The table lists effective hole mass and minimum direct gap for 9 crystals that contain tungsten, calculated at the r2SCAN level with VASP 6.6.1. All crystal structures are those relaxed with PBE+D3(BJ) before the present runs. Unlike the other columns, the mean atomic mass follows directly from the formula.

\begin{tabular}{lrrr}
\hline
crystal & hole mass (mₑ) & mean atomic mass (u) & minimum direct gap (eV) \\
\hline
WMo3Se5S3 (P3m1) & 1.049 & 80.2 & 0.5 \\
WTeS (C2/m) & 0.987 & 114.5 & 1.2 \\
W2Mo2Se7S (P3m1) & 0.982 & 95.4 & 0.9 \\
WMoSe4 (Pmma) & 0.841 & 99.3 & 1.2 \\
WMo3S8 (P-6m2) & 0.686 & 60.7 & 1.7 \\
W2Mo2SeS7 (Pm) & 0.662 & 71.9 & 1.6 \\
W3MoS8 (Imm2) & 0.629 & 75.3 & 1.7 \\
WS2 (P6\_3/mmc) & 0.606 & 82.7 & 2.0 \\
WMoO4 (Cm) & 0.488 & 57.3 & 1.5 \\
\hline
\end{tabular}

The minimum direct gap tends to run against the effective hole mass: a larger effective hole mass usually comes with a smaller minimum direct gap. Compare WMo3S8 with WMoO4: the effective hole mass is 0.686 mₑ against 0.488 mₑ, while the minimum direct gap is 1.7 eV against 1.5 eV, so the minimum direct gap of WMo3S8 is larger despite its larger effective hole mass. For the 4 crystals that contain selenium, the mean minimum direct gap comes to 1.1 eV, while the other crystals give 1.6 eV.